## A comparison of density and net spin moment per atom across crystals that contain manganese

Here we consider 17 crystals that contain manganese and report their density and net spin moment per atom, which were calculated at the optB88-vdW level with SIESTA.

| crystal | structure | density (g/cm³) | net moment per atom (μB) |
|---|---|---|---|
| MnO | rock salt | 5.42 | 2.360 |
| MnNi | CsCl type | 7.64 | 2.173 |
| MnFe3 | Cmmm | 8.21 | 1.826 |
| MnCl2 | R-3m | 3.09 | 1.667 |
| Mn2CdHgS4 | P3m1 | 4.72 | 1.250 |
| MnGa | P4/mmm | 7.69 | 1.248 |
| MnZnO2 | Pmc2_1 | 4.92 | 1.248 |
| MnNi3 | Cu3Au type | 8.64 | 1.146 |
| MnPt3 | Cu3Au type | 17.44 | 1.054 |
| HfMnB | P-62m | 10.95 | 0.475 |
| MnCu3Se2S2 | Cmm2 | 4.71 | 0.251 |
| Mn3SnN | P-4m2 | 7.96 | 0.000 |
| MnBiTe3 | C2/m | 6.93 | 0.000 |
| MnCl2 | C2/m | 3.09 | 0.000 |
| Mn3SnO | P-4m2 | 6.86 | 0.000 |
| MnPS3 | C2/m | 2.95 | 0.000 |
| MnBiS3 | C2/m | 5.36 | 0.000 |

Within this table, the net spin moment per atom and the density show no clear relation to each other. For the 4 entries that contain sulfur, the mean density comes to 4.44 g/cm³. The other entries average 7.60 g/cm³. The highest density in the table belongs to MnPt3 (17.44 g/cm³), and the lowest to MnPS3 (2.95 g/cm³).